**A table of mean nearest-neighbour distance, estimated Vickers hardness and lattice parameter c for crystals of space group P31m**

The table lists the mean nearest-neighbour distance, estimated Vickers hardness and lattice parameter c of 7 crystals of space group P31m. All values were calculated with PET-OMAD-S+D3(BJ) in UPET.

```
crystal     mean nearest-neighbour distance (Å)  estimated Vickers hardness (GPa)  c (Å)
Si5SnC6                                    1.89                              24.0  5.143
Ge5SnC6                                    1.98                              19.9  5.351
GeSn5C6                                    2.08                              13.5  5.690
In6SbAs2P3                                 2.56                               3.7  6.960
In6SbAs3P2                                 2.57                               3.7  6.986
In6Sb2AsP3                                 2.58                               3.4  7.059
In6Sb2As3P                                 2.60                               3.3  7.112
```

The estimated Vickers hardness mostly goes down as the mean nearest-neighbour distance goes up.